The table below lists the distance to the site's neighbours and maximum gap near the Fermi level of 16 point defects in crystals that contain tellurium. All values were calculated with PBEsol in GPAW 26.7.0.

| crystal | crystal structure | defect | mean distance to neighbours (Å) | max. gap near the Fermi level (eV) |
|---|---|---|---|---|
| LiGa2AgTe4 | I-4 | K-doped, cell of 32 atoms | 3.131 | 1.06 |
| Cd2TeSe | R3m | I-doped, cell of 28 atoms | 3.040 | 0.25 |
| AlGaTe2 | – | 20% Pb, sheet | 3.003 | 0.72 |
| InTe | – | 25% Pb, sheet | 2.990 | 0.51 |
| GeTe | – | 5.56% Ga, sheet | 2.942 | 0.43 |
| GeSb2Te4 | – | 12.5% Si, sheet | 2.864 | 0.39 |
| BiSb3Te4Se2 | – | Ge-doped, sheet, cell of 20 atoms | 2.861 | 0.63 |
| GaAgTe2 | I-42d | 12.5% Hg | 2.786 | 0.24 |
| WTe2 | – | 4.17% I, sheet | 2.746 | 0.97 |
| Cd3Te2Se | Imm2 | 10% Sb | 2.726 | 0.37 |
| MgCd4Te2Se3 | Cm | Ga-doped, cell of 30 atoms | 2.605 | 0.53 |
| Zn3Te2S | P3m1 | 16.7% Sb | 2.572 | 0.54 |
| GeSnTeSe | R3m | S-doped, cell of 28 atoms | 2.521 | 0.30 |
| BeTe | zinc blende | Bi-doped, cell of 32 atoms | 2.468 | 1.50 |
| Al2TeSe | – | 16.7% As, sheet | 2.415 | 1.12 |
| MgZn5Te2S4 | P3m1 | 8.33% N | 1.967 | 0.60 |

- No clear tendency links the maximum gap near the Fermi level to the distance to the site's neighbours in these results.
- Bi-doped BeTe has the largest maximum gap near the Fermi level in the table (1.50 eV), while the smallest maximum gap near the Fermi level belongs to GaAgTe2 with 12.5% Hg (0.24 eV).
- The 3 crystals that contain germanium have a mean maximum gap near the Fermi level of 0.37 eV, while the others have a mean maximum gap near the Fermi level of 0.70 eV.